Films with (10-10) faces compared by electron affinity, minimum direct gap and ionisation energy

Each row gives one of 13 films with (10-10) faces. The columns hold the electron affinity, minimum direct gap and ionisation energy, as calculated with r2SCAN in VASP. Before these calculations, each structure had been relaxed with PBE.

| crystal | crystal structure | film | electron affinity (eV) | minimum direct gap (eV) | ionisation energy (eV) |
|---|---|---|---|---|---|
| Sc2InN3(10-10) | P-3m1 | 11.3 Å | 3.3 | 0.5 | 3.768 |
| Sc2AlN3(10-10) | P-3m1 | 10.8 Å | 2.9 | 1.2 | 4.020 |
| AlIn2P3(10-10) | P-3m1 | 6.6 Å | 4.2 | 0.3 | 4.476 |
| Zn4TeS3(10-10) | – | 13 Å, Te at the surface | 3.5 | 1.2 | 4.661 |
| SiC(10-10) | wurtzite | 13.4 Å, H-capped | 2.1 | 3.4 | 5.121 |
| InN(10-10) | wurtzite | 12.4 Å | 4.9 | 0.4 | 5.294 |
| TiTl2As2S6(10-10) | P-3 | 17.2 Å | 4.4 | 1.4 | 5.662 |
| AlN(10-10) | wurtzite | 13.5 Å | 2.7 | 3.3 | 5.843 |
| Zn2SeS(10-10) | P6_3mc | 10.3 Å | 4.0 | 1.8 | 5.849 |
| K2PtF6(10-10) | P-3m1 | 5.1 Å | 3.2 | 2.9 | 6.028 |
| MgTe(10-10) | wurtzite | 12.0 Å | 3.1 | 3.0 | 6.104 |
| KAlMo2O8(10-10) | P-3m1 | 9.7 Å | 5.8 | 0.8 | 6.537 |
| LiCl(10-10) | wurtzite | 6.8 Å | 1.3 | 6.6 | 7.918 |

Sorting by minimum direct gap roughly sorts by electron affinity in the opposite direction. The match is not exact. TiTl2As2S6(10-10) and Sc2InN3(10-10) do not fit the tendency. The minimum direct gap is 1.4 eV for TiTl2As2S6(10-10) and 0.5 eV for Sc2InN3(10-10). The electron affinity is 4.4 eV for TiTl2As2S6(10-10) and 3.3 eV for Sc2InN3(10-10), so the electron affinity of TiTl2As2S6(10-10) is larger.